We look at 14 crystals of four elements in this table. The minimum direct gap, effective hole mass and effective electron mass were calculated with PBEsol, using VASP.

| crystal | minimum direct gap (eV) | hole mass (mₑ) | electron mass (mₑ) |
|---|---|---|---|
| Al3Ga4SbAs6 (I-4m2) | 0.67 | 0.1 | 0.06 |
| MgCd4Te3Se2 (I-4m2) | 0.71 | 0.2 | 0.07 |
| Mg2Zn2TeSe3 (Pm) | 1.37 | 0.3 | 0.13 |
| ScAl3In4N8 (Pm) | 1.01 | 0.6 | 0.18 |
| Mg2Zn3CdS6 (P3m1) | 1.74 | 0.6 | 0.20 |
| Bi4INO4 (C2/m) | 0.32 | 1.0 | 0.22 |
| Cd2SiGeN4 (P2_1) | 1.73 | 1.1 | 0.22 |
| LiGaSeS (Pmn2_1) | 0.79 | 0.8 | 0.25 |
| LaTaSn2O6 (Fm-3m) | 1.18 | 0.4 | 0.26 |
| YScGa2N4 (R3m) | 1.04 | 0.5 | 0.31 |
| Mg2Hg2OF6 (Pmmn) | 1.94 | 3.3 | 0.56 |
| Zr2GeSnO8 (Cmm2) | 2.49 | 1.9 | 0.63 |
| Zr2HfSiO8 (P2/m) | 2.52 | 2.0 | 0.66 |
| La3GeN3O2 (Fmm2) | 2.07 | 1.1 | 0.81 |

In most cases a larger effective electron mass goes with a larger effective hole mass. The tendency does not always hold. For YScGa2N4 the effective electron mass is 0.31 mₑ, for Bi4INO4 it is 0.22 mₑ. The effective hole mass of YScGa2N4 is 0.5 mₑ, which is smaller than the 1.0 mₑ of Bi4INO4. Compare La3GeN3O2 with Mg2Hg2OF6 as well. For La3GeN3O2, the effective electron mass is larger: 0.81 mₑ against 0.56 mₑ. The effective hole mass of La3GeN3O2 is smaller all the same, with 1.1 mₑ against 3.3 mₑ. The 6 crystals that contain oxygen have a mean effective electron mass of 0.52 mₑ. For the others the mean is 0.18 mₑ.